## Computed values of formation energy and effective hole mass for crystals of three elements

For 6 crystals of three elements, the formation energy and effective hole mass were obtained from PBE calculations carried out with Quantum ESPRESSO, and the results are collected in the following table. The column for mean atomic mass follows from the formula of each crystal and does not depend on the calculations.

```
crystal                formation energy (eV/atom)  mean atomic mass (u)  hole mass (mₑ)
GaB2P3 (I-4m2)                              −0.23                 30.71            0.26
B6P5N (P31m)                                −0.38                 19.48            0.39
ZrPtGe (half-Heusler)                       −1.01                119.64            0.38
ScAlN2 (P-4m2)                              −1.39                 24.99            1.96
Sc4GaN5 (C2/m)                              −1.50                 31.96            0.45
LiAgF2 (Pmn2_1)                             −1.93                 38.20            2.48
```

As a rule, those crystals whose effective hole mass is larger have a formation energy that is lower. An exception is B6P5N compared with ZrPtGe. Its effective hole mass is larger: 0.39 mₑ versus 0.38 mₑ. Its formation energy is higher: −0.38 eV/atom versus −1.01 eV/atom. The extremes of the formation energy in this set are GaB2P3, at −0.23 eV/atom, and LiAgF2, at −1.93 eV/atom, the former being the highest and the latter the lowest.